This table holds calculated minimum direct gap, surface energy and ionisation energy for 10 films with (010) faces that contain arsenic. The calculations used PBEsol and were run in VASP 6.6.1.

```
crystal            crystal structure    film  minimum direct gap (eV)  surface energy (J/m²)  ionisation energy (eV)
Ga2AsP(010)                       Cm   5.9 Å                    1.301                    0.7                   5.486
Ga3AsPN(010)                      Cm   7.3 Å                    1.568                    0.7                   5.367
Al2In2As3P(010)                   Cm   8.2 Å                    1.433                    0.7                   5.233
AlGa4InAs2P4(010)                 Cm  17.8 Å                    1.137                    0.8                   5.168
GaAlAs2(010)                  Pmc2_1  20.8 Å                    1.089                    0.7                   5.081
Ga4SbAsP2(010)                    Cm  10.0 Å                    0.901                    0.7                   4.974
GaIn2As3(010)                     Cc  12.6 Å                    0.670                    0.6                   4.897
GaIn2SbAs2(010)                   Cm   8.6 Å                    0.889                    0.5                   4.768
AlGa2Sb2As(010)                 Imm2   8.5 Å                    0.765                    0.6                   4.686
Ga4Sb3As(010)                     Cm   8.5 Å                    0.957                    0.6                   4.639
```

The ionisation energy ranges from 4.639 eV for Ga4Sb3As(010) to 5.486 eV for Ga2AsP(010). A larger minimum direct gap tends to go with a higher ionisation energy. This is a tendency, not a strict rule. The tendency does not hold for Ga4Sb3As(010) and GaIn2As3(010). Here Ga4Sb3As(010) has the larger minimum direct gap, 0.957 eV against 0.670 eV, but a lower ionisation energy, 4.639 eV against 4.897 eV. The mean ionisation energy is 4.767 eV for crystals that contain antimony, of which there are 4. For the rest it is 5.205 eV.